**Crystals of space group P2_1 compared by band gap and formation energy**

For 10 crystals of space group P2_1, the table gives band gap and formation energy. Everything in it was computed with PBE in Quantum ESPRESSO. Mean atomic mass is just worked out from the formula, so it isn't a computed result like the other columns.

| crystal | mean atomic mass (u) | band gap (eV) | formation energy (eV/atom) |
|---|---|---|---|
| YAlBN3 | 28 | 1.548 | −1.185 |
| CsBiP2Se6 | 88 | 1.918 | −0.428 |
| NbAlO4 | 31 | 2.597 | −2.701 |
| SiGeN2O | 29 | 3.641 | −1.076 |
| CdAgIrSn | 133 | 0.000 | 0.001 |
| GaRu2P | 76 | 0.000 | −0.415 |
| AlPO4 | 20 | 5.516 | −2.616 |
| ZrTiO4 | 34 | 2.641 | −3.158 |
| InSn2 | 117 | 0.000 | 0.049 |
| CoRuSi2 | 54 | 0.000 | −0.577 |

The mean band gap is 3.599 eV among the 4 crystals that contain oxygen and 0.578 eV among the remaining ones. Crystals with a higher formation energy mostly have a smaller band gap, though not in every case. It doesn't hold for SiGeN2O and NbAlO4. With −1.076 eV/atom against −2.701 eV/atom, SiGeN2O has the higher formation energy of the two, yet its band gap (3.641 eV) is larger than that of NbAlO4 (2.597 eV).